## Crystals of space group Cm: density and mean nearest-neighbour distance

For 7 crystals of space group Cm, the table lists density and mean nearest-neighbour distance as calculated at the PBEsol level in CP2K 2026.2. I did not calculate the mean atomic mass. It follows from the chemical formula.

```
crystal	density (g/cm³)	mean nearest-neighbour distance (Å)	mean atomic mass (u)
Sc3AlO6	3.82	1.9671	25.8
TiN	4.97	2.0219	30.9
AlGaIn2Sb2As2	5.15	2.5738	90.0
GaInSbAs	5.44	2.5841	95.3
Cd3HgTe4	6.18	2.8339	131.0
VW3Si6Ge2	9.21	2.5921	76.4
TaWCN	15.52	2.1710	97.7
```

Where the mean nearest-neighbour distance is larger, the mean atomic mass tends to be higher too. The tendency does not hold for VW3Si6Ge2 and TaWCN. Although VW3Si6Ge2 has the larger mean nearest-neighbour distance, 2.5921 Å compared with 2.1710 Å, its mean atomic mass of 76.4 u is lower than the 97.7 u of TaWCN. Cd3HgTe4 has the largest mean nearest-neighbour distance in the table, at 2.8339 Å, and Sc3AlO6 the smallest, at 1.9671 Å.